# Calculated longitudinal speed of sound, maximum zone-centre phonon frequency without LO shift and transverse speed of sound of crystals that contain silicon

For 14 crystals that contain silicon I calculated the longitudinal speed of sound, maximum zone-centre phonon frequency without LO shift and transverse speed of sound with MACE-MPA-0, running the calculations in MACE 0.3.16. The table lists the results.

| crystal | longitudinal speed of sound (km/s) | max. phonon at Γ, no LO shift (cm⁻¹) | transverse speed of sound (km/s) |
|---|---|---|---|
| Si3Sn3Pb4 (Cm) | 2.89 | 374 | 1.3 |
| Si2Ge3Sn (Imm2) | 4.80 | 297 | 2.6 |
| PdPtSi2 (P2_1/m) | 5.04 | 349 | 2.6 |
| Ti3Co3Si2Pb (P-62m) | 5.14 | 398 | 2.5 |
| NbPdSi (P-62m) | 5.93 | 337 | 3.0 |
| HfSi2O6 (C2/c) | 5.96 | 1045 | 3.4 |
| MgSiAsP (I2_12_12_1) | 6.19 | 426 | 3.0 |
| La2ZnSiO6 (R-3) | 6.24 | 687 | 3.2 |
| CoRuSi4 (C2/m) | 6.49 | 359 | 2.9 |
| Nb2Co2SiGe (P-4m2) | 6.51 | 289 | 3.4 |
| PtSi5SnC5 (P3m1) | 7.13 | 785 | 4.0 |
| SiGeSn2O8 (C2/m) | 7.70 | 779 | 4.4 |
| SiGe2SnO8 (Pmmm) | 8.02 | 849 | 4.6 |
| TiSi2SnO8 (Immm) | 9.03 | 843 | 5.2 |

The longitudinal speed of sound ranges from 2.89 km/s for Si3Sn3Pb4 up to 9.03 km/s for TiSi2SnO8. Crystals with a higher transverse speed of sound mostly have a higher longitudinal speed of sound as well. Against this tendency, the longitudinal speed of sound of HfSi2O6 (5.96 km/s) is lower than that of CoRuSi4 (6.49 km/s), although HfSi2O6 has a higher transverse speed of sound (3.4 km/s against 2.9 km/s).